Summary of computed mean nearest-neighbour distance, refractive index, maximum zone-centre phonon frequency without LO shift and band gap for crystals that contain sodium

The following table contains the calculated mean nearest-neighbour distance, refractive index, maximum zone-centre phonon frequency without LO shift and band gap for 16 crystals that contain sodium. All values were obtained with PBEsol in VASP.

```
crystal                    mean nearest-neighbour distance (Å)  long-wavelength refractive index  max. phonon at Γ, no LO shift (cm⁻¹)  band gap (eV)
NaAgCl2 (R3m)                                            2.572                             1.720                                 221.5           1.94
NaAgO (I4/mmm)                                           2.141                             2.161                                 513.5           1.30
NaYO2 (P6_3/mmc)                                         2.164                             1.914                                 585.4           1.95
Na2MgF4 (I4/mmm)                                         2.015                             1.373                                 586.0           5.84
NaTaO3 (cubic perovskite)                                2.138                             2.297                                 587.6           2.23
NaTlGeF6 (F-43m)                                         2.000                             1.531                                 589.8           5.18
Ba2NaIO6 (Fm-3m)                                         2.137                             1.918                                 713.5           2.45
NaTi2BiO6 (P4mm)                                         1.959                             2.417                                 790.0           2.37
NaTi2BiO6 (R3)                                           1.970                             2.596                                 798.0           2.66
NaPF6 (R-3)                                              1.713                             1.335                                 802.6           7.40
NaO (P-62m)                                              1.940                             1.583                                 869.0           1.82
Na2MoO4 (spinel)                                         1.951                             1.713                                 891.3           4.43
NaLiTa2O6 (Amm2)                                         1.983                             2.210                                 906.5           2.47
NaLiTa2O6 (Fm-3m)                                        2.134                             2.298                                 984.0           2.26
NaCdCO3F (P-6m2)                                         1.730                             1.651                                1441.2           2.09
NaN3 (R-3m)                                              1.512                             1.532                                2250.7           4.00
```

Crystals with a higher maximum zone-centre phonon frequency without LO shift generally had a smaller mean nearest-neighbour distance, although the trend was not strict. For NaLiTa2O6 (Fm-3m) and NaTi2BiO6 (P4mm), the relation was reversed: NaLiTa2O6 (Fm-3m) had the higher maximum zone-centre phonon frequency without LO shift (984.0 cm⁻¹, compared with 790.0 cm⁻¹), yet its mean nearest-neighbour distance (2.134 Å) was larger than that of NaTi2BiO6 (P4mm) (1.959 Å). With 2250.7 cm⁻¹, NaN3 showed the highest maximum zone-centre phonon frequency without LO shift of all entries. At the other end, the maximum zone-centre phonon frequency without LO shift of NaAgCl2 was 221.5 cm⁻¹.